Calculated band gaps across crystals of space group C2

Using LDA in VASP, we calculated the band gaps of 13 crystals of space group C2, and the results are listed below. Before these calculations, the crystal structures were relaxed with PBE. Unlike the other columns, the mean atomic mass comes straight from the formula rather than from the calculations.

\begin{tabular}{lrr}
\hline
crystal & mean atomic mass (u) & band gap (eV) \\
\hline
Ti2Si3Ge & 42 & 0.000 \\
Hf2CN & 96 & 0.000 \\
YSc4GaN6 & 35 & 0.394 \\
Sc4Se2SO3 & 42 & 0.681 \\
V2MnCdO7 & 35 & 0.749 \\
YSc3AlGaN6 & 34 & 0.886 \\
ScAlGa2In4N8 & 49 & 1.091 \\
SrAg4PbO4 & 79 & 1.741 \\
YAl4GaN6 & 29 & 2.964 \\
Si2SnO6 & 30 & 3.098 \\
ScInSi2O7 & 30 & 3.332 \\
TiSiO4 & 23 & 3.715 \\
ScAlSi2O7 & 22 & 4.445 \\
\hline
\end{tabular}

A larger band gap mostly comes with a lower mean atomic mass in this table, though not in every case. Counterexample: SrAg4PbO4, band gap 1.741 eV, mean atomic mass 79 u, against YSc4GaN6, band gap 0.394 eV, mean atomic mass 35 u. The band gap is larger for SrAg4PbO4, the mean atomic mass higher.